What follows is a table of mean nearest-neighbour distance and formation energy for 19 crystals that contain indium, computed with UPET at the PET-MAD-S 1.6 level.

```json
[
  {"crystal": "Al2InN3 (P3m1)", "mean nearest-neighbour distance (Å)": 1.922, "formation energy (eV/atom)": -1.022},
  {"crystal": "Y2GaInN4 (I-4m2)", "mean nearest-neighbour distance (Å)": 2.183, "formation energy (eV/atom)": -0.962},
  {"crystal": "LaInAu (P-62m)", "mean nearest-neighbour distance (Å)": 3.021, "formation energy (eV/atom)": -0.858},
  {"crystal": "NaLiIn2Te4 (I422)", "mean nearest-neighbour distance (Å)": 2.995, "formation energy (eV/atom)": -0.696},
  {"crystal": "Ga4In4TeSe6S (Amm2)", "mean nearest-neighbour distance (Å)": 2.592, "formation energy (eV/atom)": -0.569},
  {"crystal": "In4Cu4Se7S (Imm2)", "mean nearest-neighbour distance (Å)": 2.430, "formation energy (eV/atom)": -0.564},
  {"crystal": "Al5In2SbAsP5 (Cm)", "mean nearest-neighbour distance (Å)": 2.421, "formation energy (eV/atom)": -0.526},
  {"crystal": "Al2In2As3P (Pmm2)", "mean nearest-neighbour distance (Å)": 2.475, "formation energy (eV/atom)": -0.494},
  {"crystal": "LuIn3 (Cu3Au type)", "mean nearest-neighbour distance (Å)": 3.213, "formation energy (eV/atom)": -0.424},
  {"crystal": "AlIn3As2P2 (R3m)", "mean nearest-neighbour distance (Å)": 2.523, "formation energy (eV/atom)": -0.423},
  {"crystal": "Li6AlIn5 (P3m1)", "mean nearest-neighbour distance (Å)": 2.884, "formation energy (eV/atom)": -0.328},
  {"crystal": "In4Sb3As (P3m1)", "mean nearest-neighbour distance (Å)": 2.755, "formation energy (eV/atom)": -0.246},
  {"crystal": "AlGaIn2Sb4 (Cm)", "mean nearest-neighbour distance (Å)": 2.703, "formation energy (eV/atom)": -0.230},
  {"crystal": "GaIn5N6 (P31m)", "mean nearest-neighbour distance (Å)": 2.069, "formation energy (eV/atom)": -0.204},
  {"crystal": "InTe (zinc blende)", "mean nearest-neighbour distance (Å)": 2.996, "formation energy (eV/atom)": -0.184},
  {"crystal": "In3BAs2P2 (Cm)", "mean nearest-neighbour distance (Å)": 2.314, "formation energy (eV/atom)": -0.128},
  {"crystal": "InAgAu2 (Pmm2)", "mean nearest-neighbour distance (Å)": 2.895, "formation energy (eV/atom)": -0.122},
  {"crystal": "InAu2Sb (P2_1/m)", "mean nearest-neighbour distance (Å)": 2.822, "formation energy (eV/atom)": -0.088},
  {"crystal": "AlGaIn2Sn8P4 (P-6m2)", "mean nearest-neighbour distance (Å)": 2.825, "formation energy (eV/atom)": 0.121}
]
```

- The mean nearest-neighbour distance ranges from 1.922 Å for Al2InN3 up to 3.213 Å for LuIn3.
- There is no evident connection between the formation energy and the mean nearest-neighbour distance of the crystals listed here.
- With formation energies of -0.424 eV/atom and -0.423 eV/atom, LuIn3 and AlIn3As2P2 are almost alike in this respect, yet their mean nearest-neighbour distances differ clearly, at 3.213 Å and 2.523 Å.